Computed Poisson's ratio, elastic constant C44 and minimum optical phonon frequency for crystals of space group P-6m2

This table covers 13 crystals of space group P-6m2. For each it gives Poisson's ratio, elastic constant C44 and minimum optical phonon frequency, as calculated with MACE-MPA-0 using MACE.

| crystal | Poisson's ratio | C44 (GPa) | min. optical phonon at Γ (cm⁻¹) |
|---|---|---|---|
| InCoSn2 | 0.34 | 23.8 | 49.60 |
| Co7Si4 | 0.35 | 59.2 | 85.62 |
| Y2Se2S | 0.35 | 7.0 | -51.22 |
| Th2AlAu3 | 0.35 | 34.0 | -28.75 |
| Sc2Se2S | 0.34 | 10.2 | -71.55 |
| Y2GaInS6 | 0.39 | 29.8 | -136.39 |
| NiAgIr6 | 0.35 | 72.8 | 67.97 |
| LuZrHf2 | 0.28 | 40.9 | 44.73 |
| KCa4AsO3 | 0.32 | 12.8 | -47.55 |
| Cu6PtRh | 0.36 | 40.4 | 71.51 |
| La2Se2S | 0.38 | 7.3 | -65.02 |
| Cu6RhIr | 0.36 | 42.2 | 68.18 |
| Co2CuRu | 0.30 | 72.0 | 91.72 |

Of these crystals, NiAgIr6 has the highest elastic constant C44, at 72.8 GPa. Y2Se2S has the lowest elastic constant C44, at 7.0 GPa. Most pairs of crystals follow one pattern. The one with the higher elastic constant C44 also has the higher minimum optical phonon frequency.

This does not hold for Y2GaInS6 and Y2Se2S. Y2GaInS6 has the higher elastic constant C44 of the two, 29.8 GPa against 7.0 GPa. Its minimum optical phonon frequency of -136.39 cm⁻¹ is lower than the -51.22 cm⁻¹ of Y2Se2S. Crystals that contain selenium, 3 of them, have a mean elastic constant C44 of 8.2 GPa. The remaining ones have a mean of 42.8 GPa. Going down the group in Sc2Se2S 10.2 GPa, Y2Se2S 7.0 GPa, La2Se2S 7.3 GPa, the elastic constant C44 does not change in one direction throughout. A negative entry in this table is an imaginary frequency. Such a frequency shows that this form of the structure is not stable.